Table of mean nearest-neighbour distance, formation energy, longitudinal speed of sound and Young's modulus for crystals that contain germanium

The table below lists 7 crystals that contain germanium with their mean nearest-neighbour distance, formation energy, longitudinal speed of sound and Young's modulus, all calculated with PBE+D3(BJ) in CP2K.

```
crystal,mean nearest-neighbour distance (Å),formation energy (eV/atom),longitudinal speed of sound (km/s),Young's modulus (GPa)
Ba3Ge2 (P4_32_12),3.116,-0.596,3.11,41
Ge3Pb (P3m1),2.556,0.215,3.44,64
GePb4C3 (P-43m),2.419,1.299,3.52,89
BaAlGe (P-6m2),2.877,-0.492,4.50,86
GeSn2C (P-4m2),2.377,0.697,4.53,101
GeSn4C3 (P-43m),2.300,0.848,5.18,146
ZnGeN2 (R3m),1.887,-0.106,6.57,195
```

Among these crystals, ZnGeN2 has the highest longitudinal speed of sound, at 6.57 km/s, and Ba3Ge2 the lowest longitudinal speed of sound, at 3.11 km/s. There is a general tendency for the longitudinal speed of sound to be higher in crystals whose Young's modulus is higher. Not every pair follows this. Although GePb4C3 has a higher Young's modulus than BaAlGe (89 GPa against 86 GPa), its longitudinal speed of sound is lower (3.52 km/s against 4.50 km/s).